Calculations with PET-OMAD-S in UPET 0.3.1 gave the entropy at 298 K, Poisson's ratio and Debye temperature of 7 crystals that contain scandium shown in the table.

```
crystal           entropy at 298 K (J/(K·mol of atoms))  Poisson's ratio  elastic Debye temperature (K)
LiScPd2 (P4/mmm)                                  31.68             0.32                            328
ScB3N4 (P-43m)                                     8.61             0.29                           1019
ScAl3Ir4 (Im-3m)                                  27.73             0.27                            404
Sc2AsP (P4/mmm)                                   26.87             0.25                            443
BaScGeH (P-6m2)                                   29.98             0.25                            286
YSc2N3 (I4/mmm)                                   18.38             0.18                            769
Sc3HfN4 (Pm-3m)                                   15.62             0.17                            744
```

- The largest value of Debye temperature belongs to ScB3N4 (1019 K), the smallest to BaScGeH (286 K).
- The data show a general tendency for Debye temperature to fall as entropy at 298 K rises.
- One exception: entropy at 298 K is 31.68 J/(K·mol of atoms) for LiScPd2 and 29.98 J/(K·mol of atoms) for BaScGeH, while Debye temperature is 328 K for LiScPd2 and 286 K for BaScGeH, so the Debye temperature of LiScPd2 is higher despite its higher entropy at 298 K.
- The 3 crystals that contain nitrogen have a mean Debye temperature of 844 K. For the others, the mean is 365 K.